# Crystals of space group I4mm that contain antimony: density of states near the Fermi level and formation energy

Scope: 9 crystals of space group I4mm that contain antimony. Quantities: density of states near the Fermi level and formation energy. All were calculated with PBEsol in GPAW. The calculations say nothing about whether all these crystals can be made. Some exist only on paper.

```
crystal,DOS within 0.2 eV of the Fermi level (states/eV per atom),formation energy (eV/atom)
LaInRh2Sb,0.71,-0.6476
BaNi2SbAs,0.70,-0.5951
BaFe2SbP,0.72,-0.5616
KCo2SbAs,0.45,-0.2808
TaSbS5,0.43,-0.1623
InCu2Au2Sb,0.31,-0.0971
Cu2Au2SnSb,0.32,-0.0864
Cu2Au2BiSb,0.41,-0.0142
TaSbSe5,0.43,0.0966
```

Sorting by density of states near the Fermi level roughly reverses the order by formation energy. A higher density of states near the Fermi level mostly means a lower formation energy. Compare TaSbSe5 and InCu2Au2Sb. Density of states near the Fermi level: 0.43 states/eV per atom and 0.31 states/eV per atom. Formation energy: 0.0966 eV/atom and -0.0971 eV/atom. So TaSbSe5 has the higher density of states near the Fermi level but the higher formation energy.